### Computed band gaps of selected crystals that contain silicon

The band gaps of 11 crystals that contain silicon were obtained from PBEsol calculations performed with SIESTA 5.4.2 and are collected in the table. Structural relaxation had been performed with PBE before the calculations reported here. The mean atomic mass was determined from the formula of each crystal, not from the calculations.

| crystal | band gap (eV) | mean atomic mass (u) |
|---|---|---|
| Si2GeN4 (Pm) | 3.491 | 26.40 |
| Si3SnO8 (Immm) | 3.055 | 27.58 |
| ZnSiO3 (R32) | 3.044 | 28.29 |
| Si9SnC2 (P3) | 0.575 | 32.96 |
| SiGe (Imm2) | 0.532 | 50.36 |
| Si7Ge (Pm) | 0.466 | 33.65 |
| SiGe (P6_3mc) | 0.255 | 50.36 |
| Si2GeC (P3m1) | 0.000 | 35.20 |
| ZrSi5Ge2C4 (Pmm2) | 0.000 | 35.41 |
| NiPdSi (half-Heusler) | 0.000 | 64.40 |
| HfTiSi4 (Amm2) | 0.000 | 56.45 |

A tendency is observed for the mean atomic mass to be lower where the band gap is larger. Not every pair fits. For SiGe (Imm2) the band gap is 0.532 eV and the mean atomic mass is 50.36 u. For Si2GeC they are 0.000 eV and 35.20 u. The mean atomic mass of SiGe (Imm2) is higher, although its band gap is larger.